For this report, 9 films with (110) faces that contain oxygen were studied. Their surface energy and mean nearest-neighbour distance, as calculated with SevenNet-0 in SevenNet, are shown in the table.

```
crystal,crystal structure,film,surface energy (J/m²),mean nearest-neighbour distance (Å)
Ti4CO(110),I4_1md,9.9 Å,1.827,2.07
ZrSiO4(110),I4_1/amd,7.1 Å,1.127,1.74
HfO2(110),rutile,10.1 Å,1.113,2.03
ThSiO4(110),I4_1/amd,7.6 Å,1.105,1.77
ZnBeO2(110),I-42d,6.1 Å,1.025,1.68
LuVO4(110),I4_1/amd,10.0 Å,0.779,1.82
In2Ge2O7(110),C2/m,10.6 Å,0.727,1.85
CdO(110),zinc blende,7.2 Å,0.649,2.16
Bi2SeO6(110),Ccce,8.0 Å,0.195,1.92
```

For this set of crystals, the mean nearest-neighbour distance does not follow the surface energy in any obvious way. Of the crystals in the table, CdO(110) has the largest mean nearest-neighbour distance, at 2.16 Å, and ZnBeO2(110) has the smallest mean nearest-neighbour distance, at 1.68 Å.